### Calculated substitution energy and distance to the site's neighbours of silicon-doped crystals

For 10 silicon-doped crystals, substitution energy and distance to the site's neighbours were calculated with HSE06 using the unnamed code. The results are given below.

```
crystal     crystal structure                      defect  substitution energy (eV)  mean distance to neighbours (Å)
La2MgGeO6                 R-3  Si-doped, cell of 40 atoms                    -3.151                            1.805
Ga4InCu3O8               Pmm2  Si-doped, cell of 32 atoms                    -1.455                            1.824
TaGe2                  P6_222  Si-doped, cell of 27 atoms                    -0.284                            2.754
NbAlRu2               Heusler  Si-doped, cell of 32 atoms                     0.724                            2.624
Al3Cu2                  P-3m1  Si-doped, cell of 30 atoms                     1.060                            2.481
InAs                rock salt  Si-doped, cell of 32 atoms                     1.329                            2.854
In8As5N3                I-4m2  Si-doped, cell of 32 atoms                     1.709                            2.582
Mo2C                    P-31m  Si-doped, cell of 27 atoms                     2.819                            2.425
TiC                 rock salt  Si-doped, cell of 54 atoms                     3.486                            2.325
ZrO2                   P2_1/c  Si-doped, cell of 24 atoms                     9.618                            2.287
```

The distance to the site's neighbours ranges from 1.805 Å for Si-doped La2MgGeO6 to 2.854 Å for Si-doped InAs. Within this set, substitution energy does not follow distance to the site's neighbours in any clear way. Separating the 3 crystals that contain oxygen from the others gives mean distances to the site's neighbours of 1.972 Å and 2.578 Å, respectively. With almost equal distance to the site's neighbours values, 2.325 Å for Si-doped TiC and 2.287 Å for Si-doped ZrO2, the two differ clearly in substitution energy: 3.486 eV against 9.618 eV.

Defect energies are for neutral defects, with atoms exchanged against the pure elements.